Data set: band gap and mean nearest-neighbour distance of crystals of space group R-3m that contain sulfur

We calculate the band gap and mean nearest-neighbour distance of 10 crystals of space group R-3m that contain sulfur with rev-vdW-DF2, running VASP 6.6.1, and collect the results in this table. The mean atomic mass column needs only the formula of each crystal, not a calculation.

| crystal | band gap (eV) | mean nearest-neighbour distance (Å) | mean atomic mass (u) |
|---|---|---|---|
| Sb2S3 | 0.2 | 2.73 | 67.94 |
| InPbS | 0.0 | 2.70 | 118.03 |
| GeBi2S4 | 0.0 | 2.61 | 88.40 |
| NbS2 | 0.0 | 2.48 | 52.34 |
| ZnGa2S4 | 0.9 | 2.29 | 47.58 |
| La2Te2S | 0.9 | 3.10 | 113.02 |
| VSeS | 0.0 | 2.41 | 53.99 |
| GeSb2S4 | 0.0 | 2.55 | 63.48 |
| NaBiS2 | 1.5 | 2.86 | 74.02 |
| HfS2 | 0.9 | 2.54 | 80.87 |

- The data show a tendency for the mean atomic mass to follow the mean nearest-neighbour distance, so crystals with a larger mean nearest-neighbour distance mostly show a higher mean atomic mass.
- Sb2S3 breaks the pattern relative to GeBi2S4. Its mean nearest-neighbour distance is larger (2.73 Å against 2.61 Å), while its mean atomic mass is lower (67.94 u against 88.40 u).
- The mean nearest-neighbour distance hardly separates Sb2S3 (2.73 Å) from InPbS (2.70 Å), yet their mean atomic masses differ clearly, at 67.94 u and 118.03 u.